The table below lists the Fermi velocity, density of states near the Fermi level and lattice parameter a of 6 crystals with the bcc structure, calculated with MS2 in GPAW.

```
crystal  mean Fermi velocity (×10⁵ m/s)  DOS within 0.2 eV of the Fermi level (states/eV per atom)  a (Å)
Bi                               14.232                                                      0.628  3.900
Ta                                6.172                                                      1.293  3.280
Mo                                8.179                                                      0.588  3.140
Pt                                7.520                                                      0.884  3.114
Ru                                3.928                                                      1.806  3.022
Co                                5.082                                                      0.885  2.801
```

Of all crystals in the table, Bi has the largest lattice parameter a (3.900 Å), and Co has the smallest lattice parameter a (2.801 Å). On the whole, the Fermi velocity rises with the lattice parameter a: where the lattice parameter a is larger, the Fermi velocity is mostly higher too. Not every pair fits. Take Ta (lattice parameter a 3.280 Å, Fermi velocity 6.172 ×10⁵ m/s) and Mo (lattice parameter a 3.140 Å, Fermi velocity 8.179 ×10⁵ m/s): Ta has the larger lattice parameter a, yet its Fermi velocity is lower.